Calculations with r2SCAN in VASP 6.6.1 gave the minimum optical phonon frequency, maximum zone-centre phonon frequency without LO shift, volume per atom and density of 8 crystals of two elements. The table below shows the results.

| crystal | min. optical phonon at Γ (cm⁻¹) | max. phonon at Γ, no LO shift (cm⁻¹) | volume per atom (Å³) | density (g/cm³) |
|---|---|---|---|---|
| Si5Ge3 (Cmm2) | 99.49 | 491.33 | 21.00 | 3.54 |
| PtRu (R-3m) | 118.14 | 210.47 | 14.42 | 17.05 |
| Fe3Pd (Cu3Au type) | 121.25 | 278.89 | 13.00 | 8.75 |
| Si7C (Pmm2) | 139.43 | 700.32 | 17.27 | 2.51 |
| SrP2 (I4/mmm) | 144.76 | 612.91 | 25.40 | 3.26 |
| HfTe (WC type) | 176.06 | 178.92 | 23.35 | 10.88 |
| RuP2 (Pnnm) | 197.95 | 506.11 | 14.55 | 6.20 |
| TiH (P4_2/mmc) | 205.18 | 1437.03 | 9.93 | 4.09 |

The density ranges from 2.51 g/cm³ for Si7C to 17.05 g/cm³ for PtRu. Crystals with a higher density mostly have a lower maximum zone-centre phonon frequency without LO shift. The tendency does not hold for TiH and SrP2. The density of TiH is higher: 4.09 g/cm³ against 3.26 g/cm³. But its maximum zone-centre phonon frequency without LO shift is higher: 1437.03 cm⁻¹ against 612.91 cm⁻¹.